The 18 films with (001) faces in the table come with their density of states near the Fermi level and mean nearest-neighbour distance. These are PBEsol results from GPAW.

| crystal | crystal structure | film | DOS within 0.2 eV of the Fermi level (states/eV per atom) | mean nearest-neighbour distance (Å) |
|---|---|---|---|---|
| SnSb(001) | – | 9 Å, Sn at the surface | 0.6 | 2.972 |
| FeCo(001) | P2/c | 5.7 Å | 1.1 | 2.338 |
| MoSi2(001) | I4/mmm | 11.7 Å | 0.4 | 2.545 |
| AgAu4(001) | C2/m | 6.1 Å | 0.3 | 2.796 |
| ScBi(001) | rock salt | 8.9 Å | 0.2 | 2.914 |
| NiRuSiGe(001) | P2_1 | 9.3 Å | 0.6 | 2.353 |
| MgCuAs(001) | P4/nmm | 18.7 Å | 0.1 | 2.591 |
| CaSi(001) | Cmcm | 5.8 Å | 1.1 | 2.726 |
| NbAl12(001) | Im-3 | 11.4 Å | 0.4 | 2.723 |
| WSiGe(001) | Cmcm | 6.9 Å | 0.7 | 2.543 |
| W2Mo(001) | – | 14 Å, W at the surface | 0.8 | 2.674 |
| Hf2NbN3(001) | Immm | 14.2 Å | 0.4 | 2.191 |
| ZnGa3Au4(001) | – | 13 Å, Zn at the surface | 0.3 | 2.580 |
| PtMo(001) | Pmma | 14.7 Å | 0.9 | 2.700 |
| TiMoSi4(001) | P2/c | 11.8 Å | 0.5 | 2.469 |
| HfVPb(001) | – | 7 Å, Pb at the surface | 1.2 | 2.760 |
| IrO2(001) | – | 10 Å, Ir at the surface | 0.7 | 1.919 |
| InAs(001) | rock salt | 16.9 Å | 0.6 | 2.785 |

In these crystals, density of states near the Fermi level and mean nearest-neighbour distance do not appear to be related in any clear way.